**Table of shear modulus and volume per atom for crystals that contain ruthenium**

We calculate the shear modulus and volume per atom of 8 crystals that contain ruthenium with r2SCAN in the unnamed code, and the table below gives the results.

| crystal | structure | shear modulus (GPa) | volume per atom (Å³) |
|---|---|---|---|
| IrRuO4 | I4_1md | 107.9 | 10.50 |
| RuGe | CsCl type | 75.9 | 13.62 |
| Al2Ru | Fddd | 115.1 | 13.74 |
| Ga2Ru | Fddd | 100.3 | 14.00 |
| Al8CoCuRu2 | P4/mmm | 74.7 | 16.14 |
| In2Ru | Fddd | 54.1 | 18.30 |
| RuTeSe | Pmn2_1 | 80.0 | 20.77 |
| InRuSn4 | I4/mcm | 17.2 | 23.23 |

The volume per atom tends to fall as the shear modulus rises: where the shear modulus is higher, the volume per atom is mostly smaller. Ga2Ru and RuGe go against this tendency. The shear modulus of Ga2Ru is higher (100.3 GPa against 75.9 GPa), yet its volume per atom is larger (14.00 Å³ against 13.62 Å³).